The table lists the volume per atom and density of 13 elemental crystals, calculated with PBE in ABINIT.

<table>
<tr><th>crystal</th><th>volume per atom (Å³)</th><th>density (g/cm³)</th></tr>
<tr><td>Mn (hcp)</td><td>10.8</td><td>8.48</td></tr>
<tr><td>Cu (hcp)</td><td>12.0</td><td>8.77</td></tr>
<tr><td>Ru (hcp)</td><td>13.8</td><td>12.18</td></tr>
<tr><td>Zn (hcp)</td><td>15.0</td><td>7.23</td></tr>
<tr><td>Pd (hcp)</td><td>15.4</td><td>11.49</td></tr>
<tr><td>Ga (C2/c)</td><td>19.3</td><td>6.00</td></tr>
<tr><td>Ge (I4_1/amd)</td><td>19.4</td><td>6.22</td></tr>
<tr><td>Ga (Cmcm)</td><td>19.4</td><td>5.96</td></tr>
<tr><td>As (R-3m)</td><td>22.5</td><td>5.53</td></tr>
<tr><td>As (Cmce)</td><td>23.6</td><td>5.27</td></tr>
<tr><td>Ge (P6_3/mmc)</td><td>24.2</td><td>4.98</td></tr>
<tr><td>Sn (diamond)</td><td>36.9</td><td>5.34</td></tr>
<tr><td>K (bcc)</td><td>73.7</td><td>0.88</td></tr>
</table>

Across the table, K is at the top end of the volume per atom range with 73.7 Å³, and Mn is at the bottom end with 10.8 Å³. There is an inverse tendency: where the density is higher, the volume per atom is usually smaller.

Ru is an exception to this: its density is higher than that of Mn (12.18 g/cm³ against 8.48 g/cm³), yet its volume per atom is larger (13.8 Å³ against 10.8 Å³). Although the atoms of Ru take up more room than those of Mn, they are heavier on average, at 101 u against 55 u. This is why Ru has the higher density.